**Formation energy, c-axis product of resistivity and mean free path, density of states near the Fermi level and basal-plane Drude plasma energy for a set of crystals of two elements**

The table lists 10 crystals of two elements with their formation energy, c-axis product of resistivity and mean free path, density of states near the Fermi level and basal-plane Drude plasma energy, all calculated with PBEsol in VASP 6.6.1.

```
crystal           formation energy (eV/atom)  c-axis product of resistivity and mean free path (×10⁻¹⁶ Ω m²)  DOS within 0.2 eV of the Fermi level (states/eV per atom)  basal-plane Drude plasma energy (eV)
MgAu (CsCl type)                       -0.61                                                            8.72                                                      0.271                                 8.862
CdPt (P4/mmm)                          -0.31                                                            8.88                                                      0.272                                 6.641
Li3Zn2 (R-3m)                          -0.16                                                           15.23                                                      0.344                                 7.194
WMo2 (I4/mmm)                          -0.01                                                            6.44                                                      0.557                                 8.159
NiBi (NiAs type)                       -0.06                                                           10.68                                                      0.631                                 6.798
CoSn (P6/mmm)                          -0.18                                                            5.63                                                      0.718                                 1.850
Pt3Mo (I4/mmm)                         -0.30                                                           13.98                                                      0.771                                 5.841
Cu4Mo (I4/m)                            0.31                                                           10.93                                                      0.889                                 3.014
TaNb (P4/nmm)                          -0.01                                                            4.26                                                      1.331                                 8.306
Ti2Ta3 (I4/mmm)                         0.09                                                            6.44                                                      1.911                                 6.769
```

On the whole, the formation energy rises with the density of states near the Fermi level: where the density of states near the Fermi level is higher, the formation energy tends to be higher too. Pt3Mo and WMo2 go the other way. Although the density of states near the Fermi level of Pt3Mo is higher (0.771 states/eV per atom versus 0.557 states/eV per atom), its formation energy of -0.30 eV/atom is lower than the -0.01 eV/atom found for WMo2.